Table of volume per atom, formation energy and net spin moment per atom outside the frozen 4f shells for crystals of three elements

Calculations with PBE in VASP 6.6.1 gave the volume per atom, formation energy and net spin moment per atom outside the frozen 4f shells shown here. The table contains 10 crystals of three elements.

<table>
<tr><th>crystal</th><th>structure</th><th>volume per atom (Å³)</th><th>formation energy (eV/atom)</th><th>net moment per atom, without frozen 4f (μB)</th></tr>
<tr><td>Nd8Ga3Co</td><td>P6_3mc</td><td>27.9</td><td>-0.332</td><td>0.00</td></tr>
<tr><td>DyHo2Mn</td><td>Pnma</td><td>26.3</td><td>0.104</td><td>0.41</td></tr>
<tr><td>NdCo2Ag7</td><td>I4/mmm</td><td>20.2</td><td>0.364</td><td>0.37</td></tr>
<tr><td>Nd3Ni2Si3</td><td>Cmcm</td><td>20.2</td><td>-0.703</td><td>0.00</td></tr>
<tr><td>Tm3V2Ga6</td><td>Pmmn</td><td>18.9</td><td>-0.426</td><td>0.00</td></tr>
<tr><td>Dy2Al12Ni</td><td>P4/nbm</td><td>18.7</td><td>-0.288</td><td>0.00</td></tr>
<tr><td>TbV4Al8</td><td>I4/mmm</td><td>16.7</td><td>-0.259</td><td>0.00</td></tr>
<tr><td>SmV2Fe10</td><td>Immm</td><td>13.0</td><td>-0.050</td><td>1.28</td></tr>
<tr><td>Tb3Cr11C4</td><td>Cmmm</td><td>12.6</td><td>0.103</td><td>0.06</td></tr>
<tr><td>Er2Co7B3</td><td>P6/mmm</td><td>11.5</td><td>-0.423</td><td>0.32</td></tr>
</table>

Crystals with a larger net spin moment per atom outside the frozen 4f shells mostly have a higher formation energy as well. This is a tendency, and exceptions occur. Er2Co7B3 and TbV4Al8 form an exception. The net spin moment per atom outside the frozen 4f shells of Er2Co7B3 is 0.32 μB, against 0.00 μB for TbV4Al8. The formation energy of Er2Co7B3 is -0.423 eV/atom, which is lower than the -0.259 eV/atom of TbV4Al8. NdCo2Ag7 has the highest formation energy, with 0.364 eV/atom. Nd3Ni2Si3 has the lowest, with -0.703 eV/atom.

PBE usually gives volumes slightly larger than measured. Densities are therefore slightly too low.